## Fermi velocity, volume per atom and formation energy of crystals that contain tantalum

This table holds 8 crystals that contain tantalum. Each row gives the Fermi velocity, volume per atom and formation energy, calculated with vdW-DF-cx in SIESTA.

```
crystal  structure  mean Fermi velocity (×10⁵ m/s)  volume per atom (Å³)  formation energy (eV/atom)
TaNbC2      P4/mmm                           8.591                11.120                      -0.723
HfTaC2        R-3m                           7.473                11.646                      -0.961
TaWC          P3m1                           6.712                13.034                      -0.411
TaVW2       P4/mmm                           5.915                15.569                      -0.050
TaWSi         P3m1                           5.299                16.478                       0.205
TaWGe         P3m1                           4.705                17.239                       0.305
TaNbN2       P-6m2                           4.399                10.574                      -1.526
TaAl3       I4/mmm                           3.417                15.798                      -0.300
```

TaNbN2 shows the smallest volume per atom, 10.574 Å³. TaWGe shows the largest, 17.239 Å³. The formation energy and the volume per atom tend to rise together. A higher formation energy usually goes with a larger volume per atom. HfTaC2 has a formation energy of -0.961 eV/atom and a volume per atom of 11.646 Å³. TaNbC2 has a higher formation energy, -0.723 eV/atom. Its volume per atom, 11.120 Å³, is nonetheless smaller. This pair goes against the trend. The 4 crystals that contain tungsten have a mean volume per atom of 15.580 Å³. The others have a mean of 12.284 Å³. Replace one element by the next one down its group: TaWC 13.034 Å³, TaWSi 16.478 Å³, TaWGe 17.239 Å³. The volume per atom increases at each step.